The table lists density, volume per atom and band gap for 7 crystals of space group P3m1 that contain chlorine, calculated with PBE+D3(BJ) in the unnamed code.

```
crystal,density (g/cm³),volume per atom (Å³),band gap (eV)
Y2Bi2NCl,7.417,24.08,0.000
Y2Bi2AsCl,6.765,28.89,0.000
Y2Bi2SbCl,6.702,31.09,0.000
Y2Bi2PCl,6.543,28.01,0.000
ZnCdBrCl3,4.173,24.15,3.104
Zn3CdBr2Cl6,4.065,23.19,3.110
Zn2BrCl3,3.939,22.27,3.219
```

Y2Bi2NCl has the highest density (7.417 g/cm³), Zn2BrCl3 the lowest (3.939 g/cm³). In most cases a higher density comes with a smaller band gap.